This table covers 10 crystals of space group Fm-3m that contain oxygen. For each, the elastic constant C11, transverse speed of sound, maximum zone-centre phonon frequency without LO shift and lattice parameter a were computed with PBEsol. VASP was used.

```
crystal,C11 (GPa),transverse speed of sound (km/s),"max. phonon at Γ, no LO shift (cm⁻¹)",a (Å)
Sr6SnO8,174,3.307,484.2,10.0977
Ba2ZrSnO6,299,3.779,772.1,8.3010
BaCaZr2O6,337,4.214,835.0,8.2957
Rb2TaNbO6,412,4.292,851.3,8.0538
Ba2LiBrO6,130,2.852,612.1,8.0080
BaGe2PbO6,274,3.694,702.0,7.7505
Ba2TiSiO6,306,4.415,713.1,7.7348
NaCeTi2O6,370,4.512,872.8,7.6905
CaGe2PbO6,309,4.001,799.3,7.5887
LaLuAl2O6,385,4.377,833.5,7.4347
```

The maximum zone-centre phonon frequency without LO shift and the elastic constant C11 tend to rise together. A higher maximum zone-centre phonon frequency without LO shift is mostly found with a higher elastic constant C11. Ba2ZrSnO6 is an exception. Its maximum zone-centre phonon frequency without LO shift is higher than that of Ba2TiSiO6 (772.1 cm⁻¹ against 713.1 cm⁻¹). Yet its elastic constant C11, 299 GPa, is lower than that of Ba2TiSiO6, 306 GPa. The maximum zone-centre phonon frequency without LO shift ranges from 484.2 cm⁻¹ for Sr6SnO8 to 872.8 cm⁻¹ for NaCeTi2O6.